Calculations with MACE-MPA-0+D3(BJ) in MACE gave the Young's modulus and transverse speed of sound listed here. The table holds 10 crystals of space group Pnma.

```
crystal  Young's modulus (GPa)  transverse speed of sound (km/s)
Zn2BrN                   54.70                              1.99
LaLuSe3                  72.72                              2.01
Y2Se2O                   79.32                              2.36
Lu3NbO7                 192.66                              2.94
ScTa3O9                 175.02                              2.99
Y3NbO7                  177.80                              3.62
Al2SnO5                 152.49                              3.65
Li3NO4                   94.22                              4.09
Al2GeO5                 199.36                              4.51
MgGeO3                  297.24                              4.80
```

Sort the crystals by transverse speed of sound. The Young's modulus then mostly rises along the list. So a higher transverse speed of sound tends to go with a higher Young's modulus. The tendency does not hold for Li3NO4 and Lu3NbO7. The transverse speed of sound is 4.09 km/s for Li3NO4 and 2.94 km/s for Lu3NbO7. The Young's modulus is 94.22 GPa for Li3NO4 and 192.66 GPa for Lu3NbO7, so lower for Li3NO4.